For 15 crystals of space group P-3m1, the density, mean nearest-neighbour distance and Fermi velocity given here were computed with LDA, using GPAW 26.7.0.

```
crystal  density (g/cm³)  mean nearest-neighbour distance (Å)  mean Fermi velocity (×10⁵ m/s)
LiVS2              3.655                                2.381                             3.0
HfMoC2            10.867                                2.229                             3.3
NiRh2             11.859                                2.526                             3.4
ZrMoN2             8.466                                2.186                             3.7
TiMoN2             7.599                                2.114                             3.7
NiMo2             10.250                                2.605                             3.8
HfMoP2             9.107                                2.483                             4.1
Al2Co              4.811                                2.403                             4.3
GeSn               5.730                                2.584                             4.6
HfTaC2            13.333                                2.269                             6.1
ZnPtSb2           10.166                                2.643                             6.2
InCu3              9.197                                2.530                             8.6
InAuSn2            9.230                                2.836                             9.4
ZnPtSn2           10.345                                2.632                             9.7
AgAuSn2           10.342                                2.774                            10.9
```

The highest density in the set belongs to HfTaC2 (13.333 g/cm³), and the lowest belongs to LiVS2 (3.655 g/cm³). Within this table there is no discernible connection between the Fermi velocity and the density. Averaged over the 3 crystals that contain hafnium, the density is 11.102 g/cm³, against 8.471 g/cm³ for the rest.